The table below lists the surface energy, electron affinity and band gap of 13 films with (11-20) faces. I calculate all values with PBEsol in VASP 6.6.1.

| crystal | crystal structure | film | surface energy (J/m²) | electron affinity (eV) | band gap (eV) |
|---|---|---|---|---|---|
| LaCuO2(11-20) | R-3m | 7.6 Å | 0.755 | 1.6 | 2.10 |
| CaPbS2(11-20) | R-3m | 4.1 Å | 0.459 | 2.4 | 2.64 |
| AlN(11-20) | P6_3/mmc | 16.5 Å | 2.145 | 2.5 | 2.05 |
| BN(11-20) | wurtzite | 7.6 Å | 2.555 | 2.8 | 3.90 |
| SrAlGeH(11-20) | P3m1 | 8.5 Å | 0.976 | 3.5 | 0.53 |
| GaIn2As3(11-20) | P3m1 | 4.2 Å | 0.457 | 3.7 | 1.51 |
| Ga2AsP(11-20) | R3m | 3.9 Å | 0.614 | 3.8 | 1.63 |
| InAuTe2(11-20) | P3m1 | 4.5 Å | 0.169 | 3.9 | 1.44 |
| AgHF2(11-20) | R-3m | 9.2 Å | 0.194 | 4.1 | 1.71 |
| MgHg2S3(11-20) | P3m1 | 6.2 Å | 0.388 | 4.3 | 1.45 |
| ZnSiP2(11-20) | R3m | 3.8 Å | 0.573 | 4.3 | 1.51 |
| Al3Ga2AsP4(11-20) | R3m | 7.8 Å | 0.886 | 4.4 | 1.15 |
| Ga3AlAs4(11-20) | R3m | 6.0 Å | 0.764 | 5.0 | 0.15 |

Ga3AlAs4(11-20) has the largest electron affinity in the table, 5.0 eV, and LaCuO2(11-20) the smallest, 1.6 eV. I see a tendency for the electron affinity to be smaller in crystals whose band gap is larger. Against this tendency, ZnSiP2(11-20) has a larger band gap than SrAlGeH(11-20) (1.51 eV against 0.53 eV) and yet a larger electron affinity (4.3 eV against 3.5 eV). The crystals that contain arsenic (4 of them) have a mean electron affinity of 4.2 eV, the others one of 3.3 eV.